Below are 6 crystals that contain tin. Their volume per atom, formation energy and density come from HSE06 calculations run in the unnamed code. Unlike the other columns, the mean atomic mass comes from the formula, not from the calculations.

| crystal | structure | volume per atom (Å³) | formation energy (eV/atom) | density (g/cm³) | mean atomic mass (u) |
|---|---|---|---|---|---|
| Cs2Sn2Br5Cl | Pmc2_1 | 37.803 | -1.36 | 4.12 | 93.8 |
| Sn4Se5S3 | Cm | 25.794 | -0.39 | 5.18 | 80.5 |
| Ba2ZrSnO6 | P4/mmm | 14.371 | -2.84 | 6.71 | 58.1 |
| Cr6GeSn | P-3m1 | 13.059 | 0.92 | 8.00 | 62.9 |
| Nb3Sn | Pm-3n | 18.430 | -0.27 | 8.95 | 99.4 |
| Cu5Au5Sn2 | P2_1 | 16.129 | -0.05 | 13.21 | 128.3 |

The formation energy ranges from -2.84 eV/atom for Ba2ZrSnO6 up to 0.92 eV/atom for Cr6GeSn. Crystals with a higher formation energy mostly have a higher density as well, though not in every case. Cs2Sn2Br5Cl and Ba2ZrSnO6 go the other way. Although the formation energy of Cs2Sn2Br5Cl is higher (-1.36 eV/atom versus -2.84 eV/atom), its density of 4.12 g/cm³ is lower than the 6.71 g/cm³ found for Ba2ZrSnO6.